## Calculated elastic constant C13, longitudinal speed of sound, minimum direct gap and elastic constant C12 for crystals of four elements

Here we look at 6 crystals of four elements. For each one, the table gives the elastic constant C13, longitudinal speed of sound, minimum direct gap and elastic constant C12 as calculated with rVV10 using the unnamed plane-wave code.

```
crystal            C13 (GPa)  longitudinal speed of sound (km/s)  minimum direct gap (eV)  C12 (GPa)
CaCdPF (P4/nmm)        39.46                                 4.5                    1.065      27.78
SrCdPF (P4/nmm)        36.42                                 4.3                    1.108      24.34
PbAs2Te2S2 (R-3m)      25.47                                 3.5                    0.360      23.69
BaAlSiH (P3m1)         23.92                                 5.2                    1.185      29.34
CaAlSiH (P3m1)         22.33                                 6.8                    1.264      47.19
SrAlSiH (P3m1)         21.56                                 5.8                    1.299      38.09
```

Looking down the column, CaAlSiH has the highest longitudinal speed of sound in the table (6.8 km/s), while PbAs2Te2S2 has the lowest (3.5 km/s). Sorting the table by elastic constant C12 puts the crystals in precisely the order you get by sorting by longitudinal speed of sound. Of the crystals listed, 3 contain silicon. Their mean longitudinal speed of sound is 5.9 km/s, while the others have a mean of 4.1 km/s.